Calculated band gaps of crystals of space group Immm that contain oxygen

The 6 crystals of space group Immm that contain oxygen in the table below were treated with rSCAN in GPAW, and their calculated band gaps are listed. Structural relaxation had been performed separately, using PBEsol, before the properties were calculated. It should be borne in mind that the mean atomic mass is determined by the formula and not by the calculations.

| crystal | band gap (eV) | mean atomic mass (u) |
|---|---|---|
| CsO | 2.19 | 74 |
| RbO | 2.29 | 51 |
| Sc2TaNbO8 | 2.69 | 41 |
| Ca2Mg2CdO5 | 2.75 | 32 |
| Mg4CdO5 | 2.99 | 29 |
| Ca4CdO5 | 3.23 | 35 |

The largest band gap in the table is that of Ca4CdO5 (3.23 eV), and the smallest is that of CsO (2.19 eV). The mean atomic mass broadly decreases as the band gap increases across the table. The comparison of Ca4CdO5 with Ca2Mg2CdO5 runs counter to this trend. Although Ca4CdO5 has the larger band gap of the two (3.23 eV against 2.75 eV), its mean atomic mass is higher (35 u against 32 u).